**Poisson's ratio, bulk modulus and volume per atom in crystals that contain arsenic, calculated values**

Values of Poisson's ratio, bulk modulus and volume per atom for 8 crystals that contain arsenic. They were calculated in VASP with r2SCAN+D4. Mean atomic mass does not depend on the calculations. The formula fixes it.

```
crystal              Poisson's ratio  mean atomic mass (u)  bulk modulus (GPa)  volume per atom (Å³)
As2Se3 (C2/m)                  0.205                    77               26.77                  24.3
AlGaIn2As4 (Pmm2)              0.272                    78               67.95                  25.2
AlGaIn2As2P2 (Pmm2)            0.274                    67               73.18                  23.9
GaAs (zinc blende)             0.241                    72               75.27                  22.5
GaAlAs2 (P3m1)                 0.255                    62               76.96                  22.6
In2AsP (R-3m)                  0.306                    84               80.64                  21.6
Ga2AsN (P-4m2)                 0.266                    57              115.22                  16.3
AlB2AsP2 (I-4m2)               0.195                    31              127.78                  14.9
```

Bulk modulus ranges from 26.77 GPa for As2Se3 to 127.78 GPa for AlB2AsP2. There is a tendency here. Crystals with a larger volume per atom usually have a lower bulk modulus. Compare AlGaIn2As4 with As2Se3. AlGaIn2As4 has the larger volume per atom (25.2 Å³ against 24.3 Å³), but its bulk modulus is higher (67.95 GPa against 26.77 GPa). For As2Se3 and AlGaIn2As2P2, the volume per atom is close (24.3 Å³, 23.9 Å³). The bulk modulus is 26.77 GPa for As2Se3 and 73.18 GPa for AlGaIn2As2P2.